Calculated density and mean nearest-neighbour distance of crystals that contain oxygen

For 15 crystals that contain oxygen we calculated the density and mean nearest-neighbour distance with r2SCAN in the unnamed plane-wave code, and the results are in the table below.

| crystal | structure | density (g/cm³) | mean nearest-neighbour distance (Å) |
|---|---|---|---|
| TiWCO | R3m | 10.26 | 2.09 |
| InNi2BiO6 | R3 | 8.26 | 2.00 |
| BaPbO3 | Imma | 8.26 | 2.28 |
| Zr3HfO8 | Pm-3m | 7.34 | 2.20 |
| Ba2ScTaO6 | P4/mmm | 7.07 | 2.17 |
| EuTiO3 | I4/mcm | 6.98 | 2.08 |
| Zr3NbO8 | I4/mmm | 6.33 | 2.18 |
| Y2O3 | Pnma | 5.86 | 2.27 |
| In4CdAs4O | R3m | 5.63 | 2.49 |
| BaSrNi6O8 | Immm | 5.30 | 1.96 |
| SrO | rock salt | 5.01 | 2.58 |
| SrCa3O4 | Pm-3m | 3.83 | 2.45 |
| Na2NiO2 | Immm | 3.74 | 2.05 |
| Mg2GeO4 | I-42d | 3.63 | 1.82 |
| Li2CrO4 | Cmcm | 2.89 | 1.74 |

In this table the density and the mean nearest-neighbour distance do not seem to be related in any clear way. The highest density in the table belongs to TiWCO (10.26 g/cm³), the lowest density to Li2CrO4 (2.89 g/cm³).

Not every crystal in this list is necessarily one that can be made, since calculations of this kind don't show that, and some exist only on paper.